Calculations with MACE-MPA-0 in MACE gave the longitudinal speed of sound, Debye temperature and density of 7 crystals of space group P4/nmm. The table shows the results.

| crystal | longitudinal speed of sound (km/s) | elastic Debye temperature (K) | density (g/cm³) |
|---|---|---|---|
| ZrNiGe2 | 5.32 | 402.33 | 7.48 |
| Ta4Co2WMo | 4.94 | 324.61 | 14.90 |
| NiPd | 5.14 | 366.43 | 10.33 |
| TaNbN | 5.77 | 352.30 | 12.11 |
| ZrSiO | 8.01 | 622.50 | 5.61 |
| ZrPtGe2 | 4.82 | 344.16 | 10.15 |
| CoCu | 5.11 | 402.48 | 8.82 |

Of all crystals here, Ta4Co2WMo has the highest density, with 14.90 g/cm³. At the other end is ZrSiO, with 5.61 g/cm³. There is an inverse trend between the Debye temperature and the density. Crystals with a higher Debye temperature mostly show a lower density. An exception is NiPd. Its Debye temperature of 366.43 K is higher than the 344.16 K of ZrPtGe2. Its density of 10.33 g/cm³ is higher than the 10.15 g/cm³ of ZrPtGe2.